Band gaps of crystals of two elements

Here you will find calculated values of the band gaps for 10 crystals of two elements. The calculations were done with rev-vdW-DF2 in VASP. Structural relaxation was done beforehand with r2SCAN+D3(BJ), and the values here were calculated on those structures. The mean atomic mass needs no calculation. It is given by the formula of each crystal.

```
crystal        band gap (eV)  mean atomic mass (u)
InTe (R3m)              0.21                121.21
InSe (R3m)              0.27                 96.90
BiBr (C2/m)             0.52                144.44
BiI (C2/m)              0.68                167.94
Te2C (Pbcn)             0.82                 89.07
GeSe2 (C2/c)            0.97                 76.86
Te2C (rutile)           1.08                 89.07
SiSe2 (Ibam)            1.64                 62.01
Se2C (rutile)           2.17                 56.65
CS2 (rutile)            2.84                 25.38
```

Crystals with a larger band gap mostly have a lower mean atomic mass, though not in every case. BiI and InTe go against this tendency. The band gap of BiI (0.68 eV) is larger than that of InTe (0.21 eV), yet its mean atomic mass (167.94 u) is higher than the mean atomic mass of InTe (121.21 u). Among the crystals, 4 contain carbon. Their mean band gap is 1.73 eV, compared with 0.71 eV for the others.